### Table of elastic constant C12, Young's modulus and lattice parameter a for crystals with the fcc structure

The elastic constant C12, Young's modulus and lattice parameter a given here for 6 crystals with the fcc structure came from PBE+SOC calculations run in SIESTA.

```
crystal	C12 (GPa)	Young's modulus (GPa)	a (Å)
Cu	128.19	145	3.619
Cd	38.41	16	4.462
Mg	30.14	44	4.509
Mn	237.55	335	3.507
Pd	151.55	119	3.936
Sc	45.58	59	4.623
```

At the two ends of the range of elastic constant C12 stood Mn with 237.55 GPa and Mg with 30.14 GPa. In most pairs of crystals, the one with the higher elastic constant C12 also had the higher Young's modulus. Cd and Mg did not fit this. The elastic constant C12 of Cd was higher (38.41 GPa against 30.14 GPa), but its Young's modulus, 16 GPa, was lower than the 44 GPa of Mg.